### Results for crystals that contain hydrogen, elastic constant C11, shear modulus and elastic constant C44

The table below lists elastic constant C11, shear modulus and elastic constant C44 for 17 crystals that contain hydrogen, all calculated with SevenNet-0 in SevenNet. Some of the crystals listed exist only on paper, and calculations of this kind do not settle whether all of them can be made.

| crystal | C11 (GPa) | shear modulus (GPa) | C44 (GPa) |
|---|---|---|---|
| NdHS (P4/nmm) | 159.3 | 41.91 | 46.96 |
| LaHS (P4/nmm) | 139.0 | 35.18 | 35.61 |
| ThCu2H2 (P6/mmm) | 176.6 | 32.77 | 29.66 |
| ThNi2H2 (P6/mmm) | 219.6 | 30.39 | 19.07 |
| YHF2 (P4/mmm) | 191.3 | 28.32 | 11.68 |
| Ca2PbH6 (P-3m1) | 85.4 | 23.26 | 23.65 |
| K2MgH4 (I4/mmm) | 61.7 | 18.77 | 18.61 |
| GaIn3H12 (R-3m) | 40.8 | 14.92 | 13.04 |
| CsSrH3 (cubic perovskite) | 49.0 | 13.73 | 10.30 |
| BaCaFeH6 (F-43m) | 71.2 | 13.68 | 9.11 |
| K2CdH4 (I4/mmm) | 33.3 | 12.65 | 14.77 |
| TiSnH6 (Fm-3m) | 99.6 | 12.24 | 4.45 |
| CsBaH3 (cubic perovskite) | 25.7 | 9.70 | 9.98 |
| K4HBr3 (P4/mmm) | 24.7 | 8.69 | 6.45 |
| CsKHfH6O6 (R3) | 40.3 | 8.38 | 14.54 |
| CsKPbH6O6 (R3) | 34.2 | 7.49 | 11.33 |
| CsKGeH6O6 (R3) | 34.9 | 6.11 | 10.32 |

Crystals with a higher elastic constant C11 mostly have a higher shear modulus as well, though not in every case. TiSnH6 goes against this: its elastic constant C11 is higher than that of GaIn3H12 (99.6 GPa against 40.8 GPa), yet its shear modulus is lower, 12.24 GPa against 14.92 GPa.

Another case that goes against the trend is ThNi2H2 versus NdHS. ThNi2H2 has the higher elastic constant C11 (219.6 GPa against 159.3 GPa), yet its shear modulus of 30.39 GPa is lower than the 41.91 GPa of NdHS. The highest shear modulus in the table belongs to NdHS at 41.91 GPa, and the lowest to CsKGeH6O6 at 6.11 GPa. If you take the 3 crystals that contain oxygen, their shear modulus averages 7.33 GPa, while the rest come to 21.16 GPa.